# Crystals of space group P2/m: lattice parameter b and band gap

The table below lists the lattice parameter b and band gap of 8 crystals of space group P2/m, and every value in it was calculated with rSCAN in VASP.

```
crystal,b (Å),band gap (eV)
BaCaMg4As4,4.41,1.5
ScGa2InN4,3.13,1.3
ScAl2InN4,3.06,2.2
BaCaMg4P4,4.29,1.6
BaCaMg4Sb4,4.73,1.1
Y2ScInN4,3.36,1.2
BaCaMg4Bi4,4.83,0.8
Ag3Pt,4.74,0.0
```

As a rule of thumb for this table, a larger band gap mostly comes with a smaller lattice parameter b, even if not every pair of crystals follows it. We should not expect the rule to hold for every pair. For BaCaMg4As4 and Y2ScInN4, the band gap values are 1.5 eV and 1.2 eV, so BaCaMg4As4 has the larger one, but the lattice parameter b values are 4.41 Å and 3.36 Å, and the lattice parameter b of BaCaMg4As4 is larger. If we follow one element down its group while keeping everything else fixed, as in BaCaMg4P4 1.6 eV, BaCaMg4As4 1.5 eV, BaCaMg4Sb4 1.1 eV, BaCaMg4Bi4 0.8 eV, the band gap goes down at each step. Reading down the column, we find that the band gap is largest for ScAl2InN4, at 2.2 eV, and smallest for Ag3Pt, at 0.0 eV. It can also help to split the table into groups. The 3 crystals that contain indium have a mean band gap of 1.6 eV, while the rest have a mean of 1.0 eV.